## Crystals that contain sodium: formation energy and minimum direct gap

Below are the formation energy and minimum direct gap of 12 crystals that contain sodium. They were calculated with VASP, using LDA.

```
crystal	structure	formation energy (eV/atom)	minimum direct gap (eV)
NaCdP	P6_3mc	-0.25	0.2
NaAlGe	half-Heusler	-0.09	0.4
NaBiS2	I4_1/amd	-0.83	0.8
Na2Cd3Te4	P-43m	-0.49	0.9
Na3LiS4	P-3m1	-0.94	1.2
KNaTaNbO6	R3	-2.96	2.2
NaLiTa2O6	Pmm2	-2.98	2.2
NaLaI4	Pmc2_1	-1.74	2.3
NaZrNbPbO6	F-43m	-2.82	2.5
Na2H2SeO	Pm	-1.03	2.5
NaLaZr2O6	Fm-3m	-3.42	2.7
NaLaZr2O6	Amm2	-3.53	3.5
```

As a tendency, the minimum direct gap was smaller for crystals with a higher formation energy. Na2H2SeO and KNaTaNbO6 did not follow this tendency. Na2H2SeO had the higher formation energy of the two (−1.03 eV/atom against −2.96 eV/atom), but its minimum direct gap of 2.5 eV was larger than the 2.2 eV of KNaTaNbO6.